Extinction coefficient at 193 nm, reflectance at 589 nm and refractive index at 193 nm of crystals that contain indium

Here we compare 16 crystals that contain indium by their extinction coefficient at 193 nm, reflectance at 589 nm and refractive index at 193 nm. Every value comes from an r2SCAN calculation in VASP 6.6.1.

| crystal | extinction coefficient at 193 nm | reflectance at 589 nm (%) | refractive index at 193 nm |
|---|---|---|---|
| Mn4In5Ni (P4/mmm) | 2.352 | 56 | 1.042 |
| In3Fe (P4_2/mnm) | 2.365 | 51 | 0.621 |
| InTe (I4/mcm) | 2.167 | 43 | 1.060 |
| AlGa4In3Sb8 (Pm) | 2.192 | 41 | 0.861 |
| GaInSbAs (Pmm2) | 2.352 | 39 | 0.959 |
| Sc2In2As3F3 (C2) | 1.419 | 37 | 1.352 |
| AlGa4In3P8 (Pm) | 2.808 | 30 | 1.423 |
| In4Cu4Se5S3 (Imm2) | 1.713 | 27 | 1.822 |
| Ga4InAg3S8 (P4/m) | 1.721 | 26 | 2.092 |
| ScInAg2S4 (P2/m) | 1.695 | 25 | 1.694 |
| GaInAg2S4 (I-42m) | 1.515 | 21 | 2.524 |
| Ga4In3AgS8 (P4/m) | 1.861 | 20 | 2.011 |
| Li2GaInS4 (I-42m) | 1.187 | 16 | 2.507 |
| VInO3 (R3c) | 1.316 | 16 | 2.320 |
| In2O3 (R-3c) | 0.805 | 15 | 2.257 |
| MgZnGa2In2O8 (Pm) | 0.496 | 11 | 2.081 |

Mn4In5Ni has the highest reflectance at 589 nm in the table, 56 %, while MgZnGa2In2O8 has the lowest, 11 %. The table shows an opposing tendency: a higher refractive index at 193 nm usually goes with a lower reflectance at 589 nm. With a refractive index at 193 nm of 2.524, GaInAg2S4 outranks MgZnGa2In2O8 at 2.081. Its reflectance at 589 nm, however, comes out higher: 21 % for GaInAg2S4 against 11 % for MgZnGa2In2O8.